The table below lists the surface energy and band gap of 9 films with (001) faces that contain lead, calculated with PBEsol in GPAW.

| crystal | crystal structure | film | surface energy (J/m²) | band gap (eV) |
|---|---|---|---|---|
| PbBi(001) | rock salt | 16.0 Å | 0.33 | 0.0 |
| Ba2PbO4(001) | I4/mmm | 6.6 Å | 0.61 | 1.6 |
| PbSO3(001) | Pnma | 10.2 Å | 0.25 | 3.4 |
| PbF2(001) | Pnma | 11.5 Å | 0.20 | 4.2 |
| PtPb4(001) | Ccce | 13.3 Å | 0.64 | 0.0 |
| MgPb(001) | Pmma | 5.3 Å | 0.48 | 0.0 |
| BaPb(001) | Cmcm | 14.4 Å | 0.53 | 0.0 |
| Pb3SeS2(001) | Immm | 6.3 Å | 0.67 | 0.0 |
| Pb2P2S7(001) | C2 | 7.3 Å | 0.14 | 2.0 |

A larger band gap tends to come with a lower surface energy in this table. It does not hold for Ba2PbO4(001) and PbBi(001). Here the crystal with the larger band gap, Ba2PbO4(001) (1.6 eV against 0.0 eV), is also the one whose surface energy is higher (0.61 J/m² against 0.33 J/m²). The surface energy ranges from 0.14 J/m² for Pb2P2S7(001) up to 0.67 J/m² for Pb3SeS2(001).